Values of mean nearest-neighbour distances for 14 crystals of three elements. They were calculated in VASP 6.6.1 with N12. Mean atomic mass does not depend on the calculations. The formula fixes it.

```
crystal	mean atomic mass (u)	mean nearest-neighbour distance (Å)
HfCo2Ge2 (I4/mmm)	88	2.40
As2SeO2 (I4/mmm)	52	2.27
BaMg2Sb2 (P-3m1)	86	2.98
Ga4SbAs3 (Cm)	78	2.47
TiNbPd14 (Cmmm)	102	2.73
InAuO2 (P6_3/mmc)	86	2.08
BeCu3S4 (P-43m)	41	2.12
BaMg2P2 (P-3m1)	50	2.71
SrRu2O6 (P-31m)	43	1.99
Ba2SO (Pmma)	81	2.85
BaMg2N2 (P-3m1)	43	2.31
BeCu3O4 (P-43m)	33	1.75
AlIn3N4 (P-43m)	53	1.99
InAlN2 (P-4m2)	42	1.96
```

There is a tendency here. Crystals with a higher mean atomic mass usually have a larger mean nearest-neighbour distance. InAuO2 goes against this: its mean atomic mass is higher than that of BaMg2P2 (86 u against 50 u), yet its mean nearest-neighbour distance is smaller (2.08 Å against 2.71 Å). A further case runs against the trend. AlIn3N4 has a higher mean atomic mass than BaMg2N2 (53 u and 43 u). Even so, the mean nearest-neighbour distance of AlIn3N4 is smaller than that of BaMg2N2 (1.99 Å and 2.31 Å). The largest mean nearest-neighbour distance is that of BaMg2Sb2, at 2.98 Å. The smallest mean nearest-neighbour distance is that of BeCu3O4, at 1.75 Å.